Table of density of states near the Fermi level and maximum shift of a host atom for point defects in crystals that contain titanium

For 13 point defects in crystals that contain titanium I calculated the density of states near the Fermi level and maximum shift of a host atom with r2SCAN+rVV10, running the calculations in the unnamed code. The results are in the table that follows.

```
crystal        crystal structure                                                      defect  DOS within 0.4 eV of the Fermi level (states/eV per atom)  max. shift of a host atom (Å)
TiCo6Mo                    P-6m2                            H interstitial, cell of 25 atoms                                                      0.830                          0.118
TiMo8                     I4/mmm        Mo vacancy (next to 6 Mo and 2 Ti), cell of 26 atoms                                                      0.673                          0.086
Ti2Al2NiCu2Ir              P-4m2           Ni-on-Cu antisite (site 2 of 2), cell of 32 atoms                                                      0.553                          0.039
TiAl2NiCu4                  Pmmm                         Ni-on-Ti antisite, cell of 32 atoms                                                      0.505                          0.177
TiV3Al2C2                   P3m1                         Al-on-Ti antisite, cell of 32 atoms                                                      0.468                          0.015
TiNbAl6                     C2/m  Al vacancy (next to 8 Al, 3 Nb and 1 Ti), cell of 23 atoms                                                      0.466                          0.134
TiNbCN                     P-6m2         N vacancy (next to 1 Nb and 4 Ti), cell of 35 atoms                                                      0.450                          0.086
ZrTiN2                    P4/mmm                            O interstitial, cell of 33 atoms                                                      0.393                          0.555
ZrTiNbN3                    Imm2                         Zr-on-Nb antisite, cell of 30 atoms                                                      0.373                          0.101
Ti2CoNi2Si4                 P3m1        Ni vacancy (next to 5 Si and 3 Ti), cell of 35 atoms                                                      0.337                          0.238
Ti2MoSi6                    C222                                Mo vacancy, cell of 35 atoms                                                      0.331                          0.121
TiMoSe2S2                   P3m1                         Mo-on-Ti antisite, cell of 24 atoms                                                      0.321                          0.036
TiTaNb2C4                   P2/m           Ta-on-Nb antisite (site 2 of 2), cell of 32 atoms                                                      0.318                          0.017
```

The density of states near the Fermi level ranges from 0.318 states/eV per atom for the Ta-on-Nb antisite in TiTaNb2C4 to 0.830 states/eV per atom for the H interstitial in TiCo6Mo. In this table I see no clear relation between the maximum shift of a host atom and the density of states near the Fermi level.